## Table of minimum direct gap and density for a set of crystals that contain phosphorus

The table below lists the minimum direct gap and density of 10 crystals that contain phosphorus, as calculated with PW91 in SIESTA.

| crystal | structure | minimum direct gap (eV) | density (g/cm³) |
|---|---|---|---|
| ZnPdP4 | Pc | 0.8 | 4.631 |
| BPC2 | P222_1 | 0.9 | 3.208 |
| AlGaInP3 | P3m1 | 1.0 | 3.659 |
| SrHgPBr | Pmm2 | 1.1 | 5.388 |
| AlBP2 | R3m | 1.2 | 2.520 |
| B2PN | R3m | 1.3 | 3.070 |
| GaAlP2 | R3m | 1.7 | 3.102 |
| Al2InP3 | P3m1 | 1.8 | 3.155 |
| GaPO4 | I-4 | 4.8 | 3.066 |
| BPO4 | I-4 | 7.6 | 2.762 |

The table shows a tendency for the density to decrease as the minimum direct gap increases, though not without exceptions. One departure from the trend concerns Al2InP3 and AlBP2. With a minimum direct gap of 1.8 eV, Al2InP3 lies above AlBP2 at 1.2 eV, but its density, 3.155 g/cm³, is higher than that of AlBP2, 2.520 g/cm³. The values of density are bounded by those of SrHgPBr and AlBP2, at 5.388 g/cm³ and 2.520 g/cm³ respectively.